This screening covered 9 crystals that contain oxygen. Their volume per atom, band gap, elastic constant C11 and density were computed with PBEsol+U in SIESTA and are collected in the table.

| crystal | structure | volume per atom (Å³) | band gap (eV) | C11 (GPa) | density (g/cm³) |
|---|---|---|---|---|---|
| ZrGeO4 | I-4m2 | 12.704 | 2.7 | 298 | 4.96 |
| GaInCu2O4 | P-3m1 | 12.521 | 0.5 | 185 | 6.23 |
| GaIn2Cu3O6 | P-3m1 | 12.964 | 0.4 | 174 | 6.25 |
| Li2MoSnO6 | R-3 | 10.696 | 2.1 | 246 | 5.04 |
| CaTiO3 | cubic perovskite | 11.634 | 2.3 | 356 | 3.88 |
| MgO | rock salt | 9.528 | 4.4 | 290 | 3.51 |
| ScIn2Cu3O6 | P-3m1 | 13.473 | 0.6 | 184 | 5.76 |
| SrTiO3 | cubic perovskite | 12.096 | 2.2 | 339 | 5.04 |
| NiO | R-3m | 9.079 | 3.1 | 369 | 6.83 |

On the whole, the larger the band gap, the higher the elastic constant C11. MgO goes against the trend when set beside CaTiO3. Its band gap is larger, 4.4 eV against 2.3 eV, while its elastic constant C11 is lower, 290 GPa against 356 GPa. The 3 crystals that contain indium have a mean elastic constant C11 of 181 GPa, compared with 316 GPa for the rest.